**Work function and surface energy for films that contain aluminium**

Below are work function and surface energy of 11 films that contain aluminium, all computed with PBE in PySCF.

| crystal | crystal structure | film | work function (eV) | surface energy (J/m²) |
|---|---|---|---|---|
| AlIn2SbP2(100) | I4mm | 7.4 Å | 5.01 | 0.319 |
| Al3Ag(100) | C2/m | 4.8 Å | 4.29 | 0.738 |
| AlAs(001) | rock salt | 13.3 Å | 4.88 | 0.419 |
| Ba2AlAs(010) | Amm2 | 10.2 Å | 2.58 | 0.610 |
| AlCu3(100) | Pmmn | 4.2 Å | 4.62 | 1.218 |
| Al2Ru(100) | I4/mmm | 7.9 Å | 4.39 | 2.528 |
| AlAg(11-20) | R-3m | 4.4 Å | 4.54 | 0.984 |
| Al5Mo(10-10) | P6_322 | 8.5 Å | 4.10 | 1.925 |
| AlRu(110) | CsCl type | 6.4 Å | 4.80 | 2.251 |
| Al3Pd2(0001) | P-3m1 | 20.9 Å | 4.14 | 1.447 |
| NbAlRu2(110) | P4/mmm | 6.6 Å | 4.84 | 2.282 |

Here work function says little about surface energy. With almost equal work functions, 4.88 eV and 4.84 eV, AlAs(001) and NbAlRu2(110) still differ clearly in surface energy: 0.419 J/m² against 2.282 J/m².